The table that follows gathers 6 point defects in crystals that contain tungsten together with their change in volume per atom, distance to the site's neighbours and density of states near the Fermi level. The values are not measured but calculated, with PBE as implemented in VASP.

```
crystal    crystal structure                                             defect  change in volume (%)  mean distance to neighbours (Å)  DOS within 0.4 eV of the Fermi level (states/eV per atom)
TaWMo2P4                Pmm2  6.25% As, −0.8% biaxial strain in the (001) plane                  0.49                            2.531                                                       0.38
W3MoB8                  P3m1                                            3.12% O                  0.81                            2.065                                                       0.31
Nb3W2C2N3               P3m1                                              25% B                  0.89                            2.253                                                       0.26
TaWMoP3                 P3m1                         Zr-doped, cell of 24 atoms                  1.18                            2.588                                                       0.40
ZrWS2                   Pmm2                                           6.25% Se                  1.23                            2.680                                                       0.51
WSiC2                 P6_3mc                                           12.5% Ga                  1.53                            2.075                                                       0.38
```

A larger distance to the site's neighbours goes, in most cases, with a higher density of states near the Fermi level. I note an exception in Nb3W2C2N3 with 25% B and W3MoB8 with 3.12% O. Although Nb3W2C2N3 with 25% B has a larger distance to the site's neighbours (2.253 Å) than W3MoB8 with 3.12% O (2.065 Å), its density of states near the Fermi level of 0.26 states/eV per atom is lower than the 0.31 states/eV per atom found for W3MoB8 with 3.12% O. No crystal in the table exceeds ZrWS2 with 6.25% Se in distance to the site's neighbours (2.680 Å), and none falls below W3MoB8 with 3.12% O (2.065 Å).